Listed: density and lattice parameter a of 13 crystals with the bcc structure. All values were calculated with PBEsol in the unnamed plane-wave code.

\begin{tabular}{lrr}
\hline
crystal & density (g/cm³) & a (Å) \\
\hline
Na & 1.1 & 4.171 \\
Bi & 11.5 & 3.918 \\
Rb & 1.6 & 5.571 \\
La & 6.7 & 4.103 \\
Ba & 3.9 & 4.883 \\
Ti & 4.8 & 3.209 \\
Au & 19.2 & 3.245 \\
Cd & 8.8 & 3.491 \\
Sn & 7.6 & 3.732 \\
Yb & 9.0 & 3.990 \\
Pt & 21.3 & 3.121 \\
Cs & 2.0 & 6.007 \\
Mo & 10.4 & 3.130 \\
\hline
\end{tabular}

The density of Pt, 21.3 g/cm³, is the highest density in the table. At the other end stands Na with 1.1 g/cm³. The density and the lattice parameter a tend to move in opposite directions. Bi and Ti run against this. Bi has the higher density (11.5 g/cm³ against 4.8 g/cm³), but its lattice parameter a, 3.918 Å, is larger than the 3.209 Å of Ti.